Calculated mean nearest-neighbour distance, band gap, work function and density of states near the Fermi level for films that contain selenium

The table lists the mean nearest-neighbour distance, band gap, work function and density of states near the Fermi level of 10 films that contain selenium, as calculated with PBE in the unnamed code.

| crystal | crystal structure | film | mean nearest-neighbour distance (Å) | band gap (eV) | work function (eV) | DOS within 0.2 eV of the Fermi level (states/eV per atom) |
|---|---|---|---|---|---|---|
| Cu2TeSe(11-20) | P-6m2 | 6.1 Å | 2.429 | 0.000 | 5.18 | 0.59 |
| Ti3SeS2(10-10) | – | 8 Å, Se at the surface | 2.426 | 0.000 | 4.02 | 0.91 |
| PdSe2(100) | Pbca | 12.6 Å | 2.481 | 0.000 | 4.94 | 0.47 |
| Cu2GeSe3(100) | Imm2 | 6.1 Å | 2.379 | 0.000 | 5.14 | 0.41 |
| PtTeSe(11-20) | P3m1 | 7.8 Å | 2.536 | 0.000 | 4.92 | 0.65 |
| FeCuSeO(11-20) | P3m1 | 3.5 Å | 2.005 | 0.000 | 5.25 | 0.96 |
| Cd2TeSe(110) | – | 8 Å, Te at the surface | 2.812 | 0.000 | 4.72 | 0.30 |
| Cu3SbSe4(100) | I-42m | 8.6 Å | 2.409 | 0.000 | 4.98 | 0.71 |
| In2TeSe(110) | P4/mmm | 12.2 Å | 2.921 | 0.000 | 4.49 | 0.42 |
| Hf3V3Se4O8(110) | – | 7 Å, Se at the surface | 2.045 | 0.000 | 5.45 | 0.40 |

A mean nearest-neighbour distance of 2.921 Å is calculated for In2TeSe(110), the largest value in the table. The smallest, 2.005 Å, belongs to FeCuSeO(11-20). Where the mean nearest-neighbour distance is larger, the work function is usually smaller. This does not hold for PtTeSe(11-20) and Ti3SeS2(10-10). The mean nearest-neighbour distance of PtTeSe(11-20) is larger, 2.536 Å against 2.426 Å, while its work function is larger, 4.92 eV against 4.02 eV.